**Point defects in crystals that contain germanium: calculated maximum gap near the Fermi level and distance to the site's neighbours**

Calculations with PBEsol in the unnamed code provide the maximum gap near the Fermi level and distance to the site's neighbours of the 18 point defects in crystals that contain germanium compiled below.

```
crystal      crystal structure                      defect  max. gap near the Fermi level (eV)  mean distance to neighbours (Å)
MgGeN2                  Pna2_1   O-doped, cell of 32 atoms                                2.34                            2.043
ZnGeN2                  Pna2_1  Sn-doped, cell of 32 atoms                                1.53                            2.039
GeSe2                    I-42d  Si-doped, cell of 48 atoms                                1.34                            2.287
TiSi2Ge3N8                  Pm   S-doped, cell of 42 atoms                                1.82                            2.215
Ge2SnC3                     Cc   N-doped, cell of 36 atoms                                1.30                            2.086
GeC                       P3m1   N-doped, cell of 40 atoms                                1.05                            2.018
MgSc2GeO6               P2_1/c   N-doped, cell of 40 atoms                                3.02                            2.115
Al6Ge5                    R-3c  Ga-doped, cell of 66 atoms                                0.23                            2.571
In2Ge2O7                 Fd-3m   S-doped, cell of 44 atoms                                0.58                            2.249
CaGe2O5                   Pbam  Sn-doped, cell of 32 atoms                                2.88                            2.042
Si7Ge                     Pmm2   P-doped, cell of 32 atoms                                0.35                            2.332
GeS2                     I-42d                    12.5% Te                                1.43                            2.565
SiGeO4                  C222_1  Al-doped, cell of 24 atoms                                4.22                            1.747
Ge3N4                     P31c   V-doped, cell of 28 atoms                                1.64                            1.850
ZnGeP2                   I-42d  Ag-doped, cell of 40 atoms                                0.94                            2.405
Mg2GeO4                 spinel  In-doped, cell of 56 atoms                                3.06                            2.037
BaLiAgGeSe4                I-4  Ga-doped, cell of 32 atoms                                0.67                            2.396
SiGe                        Cm  Bi-doped, cell of 36 atoms                                0.32                            2.697
```

Bi-doped SiGe has the largest distance to the site's neighbours in the table (2.697 Å), and Al-doped SiGeO4 the smallest distance to the site's neighbours (1.747 Å). In most cases, the distance to the site's neighbours is smaller where the maximum gap near the Fermi level is larger. The tendency does not hold for S-doped TiSi2Ge3N8 relative to N-doped GeC: with 1.82 eV against 1.05 eV, S-doped TiSi2Ge3N8 has the larger maximum gap near the Fermi level, but its distance to the site's neighbours of 2.215 Å is larger than that of N-doped GeC, 2.018 Å.